Results for crystals of the NiAs type that contain germanium: formation energy and lattice parameter a

Calculations were carried out with UPET 0.3.1 at the PET-OMat-S level for 8 crystals of the NiAs type that contain germanium. The formation energy and lattice parameter a obtained are listed below.

| crystal | formation energy (eV/atom) | a (Å) |
|---|---|---|
| FeGe | -0.004 | 3.018 |
| RuGe | -0.107 | 3.392 |
| CoGe | -0.168 | 3.534 |
| PdGe | -0.375 | 3.769 |
| HfGe | -0.494 | 3.798 |
| ZrGe | -0.592 | 3.815 |
| SiGe | 0.390 | 3.895 |
| GeSn | 0.187 | 4.086 |

Of all entries, GeSn has the largest lattice parameter a and FeGe the smallest, with 4.086 Å and 3.018 Å respectively. For the crystals listed, the lattice parameter a does not follow the formation energy in any evident way.